The table below lists the density, volume per atom and density of states near the Fermi level of 10 crystals that contain silicon, as calculated with RPBE in Quantum ESPRESSO 7.5. The mean atomic mass given in the table is not a result of the calculations but follows directly from the formula.

```
crystal       structure  mean atomic mass (u)  density (g/cm³)  volume per atom (Å³)  DOS within 0.2 eV of the Fermi level (states/eV per atom)
WSi             WC type                 106.0             11.6                15.201                                                      0.332
WSi2             I4/mmm                  80.0              9.7                13.757                                                      0.091
LaFePtSi2         I-4m2                  89.2              8.4                17.552                                                      0.605
ZrCo2Si2         I4/mmm                  53.1              6.4                13.746                                                      0.531
CrMoSi2            P2_1                  51.0              6.3                13.545                                                      0.928
MoSi2            I4/mmm                  50.7              6.2                13.662                                                      0.086
NiSiGe     half-Heusler                  53.1              5.9                14.994                                                      0.353
VCrSi2             P2_1                  39.8              5.1                12.861                                                      0.794
NiSi2          fluorite                  38.3              4.7                13.657                                                      0.304
TiSiN             I-4m2                  30.0              4.3                11.604                                                      0.749
```

- Crystals with a higher mean atomic mass tend, on the whole, to have a larger volume per atom as well.
- WSi departs from this trend. Its mean atomic mass is higher than that of LaFePtSi2 (106.0 u against 89.2 u), yet its volume per atom is smaller (15.201 Å³ against 17.552 Å³).
- The volume per atom ranges from 11.604 Å³ for TiSiN to 17.552 Å³ for LaFePtSi2.